# Computed net spin moment per atom and density of states near the Fermi level of selected crystals that contain chromium

The table lists the net spin moment per atom and density of states near the Fermi level of 7 crystals that contain chromium, calculated with r2SCAN in VASP 6.6.1. Structural relaxation was carried out beforehand with rev-vdW-DF2. Mean atomic masses were computed from the formula of each crystal and are not results of the calculations.

| crystal | mean atomic mass (u) | net moment per atom (μB) | DOS within 0.2 eV of the Fermi level (states/eV per atom) |
|---|---|---|---|
| TiCrS4 (P2/m) | 38 | 0.36 | 0.35 |
| Zn3CrTl2Se4 (P-4m2) | 97 | 0.44 | 0.32 |
| TaCrTe4 (P2/m) | 124 | 0.46 | 0.26 |
| CrBiS2Br2 (Pmm2) | 81 | 0.50 | 0.17 |
| CrSe2 (CdI2 type) | 70 | 0.77 | 0.47 |
| CrTl2Co3Se4 (P-4m2) | 95 | 0.84 | 0.80 |
| Cr2SbTe2 (P6_3/mmc) | 96 | 1.11 | 0.29 |

No clear relation between the density of states near the Fermi level and the net spin moment per atom is apparent in this table.